Electron affinity and ionisation energy of single layers

The table lists electron affinity and ionisation energy for 12 single layers, calculated with r2SCAN+rVV10 in VASP 6.6.1. Before this step, each structure was relaxed with PBE.

```
crystal        electron affinity (eV)  ionisation energy (eV)
LiAlBr4                          3.41                   7.195
WMoO4                            5.63                   6.833
LiAlI4                           4.24                   6.292
WMoS4                            4.22                   6.052
Ge2Se3S                          5.95                   6.041
Sc3SbTe6                         4.99                   5.802
WMoSe4                           3.89                   5.460
ScBiSb2Te4Se2                    4.35                   5.452
BiSbTe2Se                        4.50                   5.395
ScSbTe2Se                        4.67                   5.340
Sb2Te3                           4.32                   5.237
WMoTe4                           3.80                   4.965
```

Sorting by electron affinity gives no recognisable pattern in ionisation energy. The largest electron affinity in the table belongs to Ge2Se3S (5.95 eV), the smallest to LiAlBr4 (3.41 eV).